### Calculated net spin moment per atom and density of states near the Fermi level of crystals that contain vanadium

We calculated the net spin moment per atom and density of states near the Fermi level of 13 crystals that contain vanadium with LDA, using VASP, and collect the results in the table below. The geometries underlying these results were relaxed with PBEsol in a preceding step. The column for the mean atomic mass contains values derived from the chemical formulae, not from the calculations.

| crystal | net moment per atom (μB) | DOS within 0.2 eV of the Fermi level (states/eV per atom) | mean atomic mass (u) |
|---|---|---|---|
| CsVSb (P4/nmm) | 0.0 | 1.127 | 101.9 |
| V2MnFe (P4/mmm) | 0.1 | 1.051 | 53.2 |
| V3InN4 (Pm-3m) | 0.0 | 0.945 | 40.5 |
| BaVSb2 (I4/mmm) | 0.0 | 0.805 | 107.9 |
| VS2 (Pnnm) | 0.2 | 0.748 | 38.4 |
| VO2 (rutile) | 0.3 | 0.671 | 27.6 |
| ZrHfVSe6 (P3m1) | 0.2 | 0.607 | 88.3 |
| TiVO4 (I-4m2) | 0.1 | 0.533 | 27.1 |
| Hf2Ti2VN5 (Imm2) | 0.0 | 0.519 | 57.4 |
| RbVCuN2 (P-4m2) | 0.0 | 0.501 | 45.6 |
| CsVCuN2 (P-4m2) | 0.0 | 0.472 | 55.1 |
| VBO3 (R-3c) | 0.4 | 0.447 | 21.9 |
| VPbO3 (cubic perovskite) | 0.1 | 0.361 | 61.2 |

No systematic correlation between the density of states near the Fermi level and the mean atomic mass is apparent in these data. Of all entries, the density of states near the Fermi level is highest for CsVSb, at 1.127 states/eV per atom, and lowest for VPbO3, at 0.361 states/eV per atom. Separating the 4 crystals that contain oxygen from the rest gives mean values of the density of states near the Fermi level of 0.503 states/eV per atom and 0.753 states/eV per atom, respectively.